# Data on ionisation energy, electron affinity and band gap for films that contain phosphorus

The table lists the ionisation energy, electron affinity and band gap of 7 films that contain phosphorus, calculated with LDA in CP2K 2026.2. The structures used here were obtained from an earlier relaxation with r2SCAN.

```
crystal	crystal structure	film	ionisation energy (eV)	electron affinity (eV)	band gap (eV)
GaAlP2(11-20)	P3m1	7.7 Å	5.821	4.0	1.836
Ga2InP3(110)	Cmc2_1	7.7 Å	5.678	3.9	1.738
ZnSiP2(110)	I-42d	3.8 Å	6.000	4.5	1.458
AlGa3P2N2(010)	Cm	8.8 Å	5.522	4.2	1.341
InBP2(11-20)	P3m1	7.2 Å	5.068	4.4	0.619
AlGa2In2P5(11-20)	R3m	6.0 Å	5.585	5.0	0.552
In5Sb3P2(100)	Imm2	6.6 Å	5.021	4.6	0.373
```

In most cases, the electron affinity is smaller where the band gap is larger. Compared with Ga2InP3(110), GaAlP2(11-20) has a larger band gap, 1.836 eV against 1.738 eV, and nevertheless a larger electron affinity, 4.0 eV against 3.9 eV. GaAlP2(11-20) has the largest band gap in the table at 1.836 eV, while In5Sb3P2(100) has the smallest at 0.373 eV. A mean band gap of 0.821 eV is found for the 4 crystals that contain indium, against 1.545 eV for all others.